### Computed c-axis products of resistivity and mean free path for a set of crystals that contain ruthenium

The following table collects c-axis products of resistivity and mean free path for 10 crystals that contain ruthenium. These are calculated values, obtained with r2SCAN using VASP. The mean atomic mass in the table is not a result of the calculations. It follows directly from the formula. These results do not establish that each crystal can be made. A few of them exist only as entries on paper.

```
crystal   structure  mean atomic mass (u)  c-axis product of resistivity and mean free path (×10⁻¹⁶ Ω m²)
Ru3WSi2      P4/mmm                    91                                                          27.850
NbGaRhRu       P4mm                    92                                                          12.799
TaRuN        P4/nmm                    99                                                          42.780
TaAlRhRu       P4mm                   103                                                           9.195
AlRhRuW        P4mm                   104                                                           9.602
TaCuRhRu       P4mm                   112                                                          22.705
TiTa2Ru3     P4/mmm                   119                                                           6.134
RuRe        WC type                   144                                                           5.024
RuOs        WC type                   146                                                           4.176
PtRu        WC type                   148                                                           5.088
```

Crystals with a larger c-axis product of resistivity and mean free path tend to have a lower mean atomic mass. We should not read too much into this tendency. For TaCuRhRu the c-axis product of resistivity and mean free path is 22.705 ×10⁻¹⁶ Ω m² and for TaAlRhRu it is 9.195 ×10⁻¹⁶ Ω m², so TaCuRhRu has the larger c-axis product of resistivity and mean free path. Its mean atomic mass, however, is higher, at 112 u against 103 u. The c-axis product of resistivity and mean free path ranges from 4.176 ×10⁻¹⁶ Ω m² for RuOs to 42.780 ×10⁻¹⁶ Ω m² for TaRuN.